Crystals of space group I4/mmm: volume per atom and band gap

Using GPAW 26.7.0 with PBEsol+D3, we computed the volume per atom and band gap of 6 crystals of space group I4/mmm. The table gives the values. The mean atomic mass was not a result of the calculations. It follows from the formula.

```
crystal  volume per atom (Å³)  mean atomic mass (u)  band gap (eV)
AlO                    12.815                    21          2.625
GaO                    13.844                    43          1.462
InO                    17.823                    65          0.675
Mg                     22.044                    24          0.000
TlO                    19.621                   110          0.000
BaAl4                  22.559                    49          0.000
```

On the whole, the volume per atom tended to be smaller where the band gap was larger. Of the crystals in the table, BaAl4 had the largest volume per atom (22.559 Å³) and AlO the smallest volume per atom (12.815 Å³). Along AlO 12.815 Å³, GaO 13.844 Å³, InO 17.823 Å³, TlO 19.621 Å³, with one element stepping down its group, each step raised the volume per atom.